## Change in volume per atom and substitution energy of point defects in crystals that contain yttrium

The change in volume per atom and substitution energy of 11 point defects in crystals that contain yttrium fill the table below. None of these numbers is measured. MACE 0.3.16 computes them all with MACE-MPA-0.

```
crystal    crystal structure                      defect  change in volume (%)  substitution energy (eV)
LaYScAlO6                 R3  Sr-doped, cell of 40 atoms                  0.85                      2.56
YAl3                P6_3/mmc  Zn-doped, cell of 24 atoms                 -0.17                      0.22
YAlIn2N4                  Pm  Pb-doped, cell of 32 atoms                  0.52                      4.43
YNi2Si2               I4/mmm  Ag-doped, cell of 25 atoms                  2.11                      1.44
YScAl2N4                P2/m  Sn-doped, cell of 32 atoms                  0.67                      5.14
YZnGaO4                  R3m  Al-doped, cell of 28 atoms                 -0.69                     -3.05
YGa5Co                P4/mmm  Mn-doped, cell of 28 atoms                  0.96                      0.78
SrYCuSe3                Cmcm  Mn-doped, cell of 36 atoms                  0.40                      0.48
LaYTa2O8                  C2  Nb-doped, cell of 24 atoms                  0.37                      0.93
YAl2             cubic Laves  Ga-doped, cell of 24 atoms                 -0.31                     -0.10
Y2MgC2                 P-6m2  In-doped, cell of 35 atoms                  0.24                     -0.43
```

Crystals with a larger change in volume per atom mostly have a higher substitution energy as well. Compare Ag-doped YNi2Si2 with Sn-doped YScAl2N4. The change in volume per atom is larger for Ag-doped YNi2Si2, 2.11 % against 0.67 %, and still the substitution energy of Ag-doped YNi2Si2 is lower: 1.44 eV against 5.14 eV. The largest change in volume per atom belongs to Ag-doped YNi2Si2 (2.11 %) and the smallest to Al-doped YZnGaO4 (-0.69 %).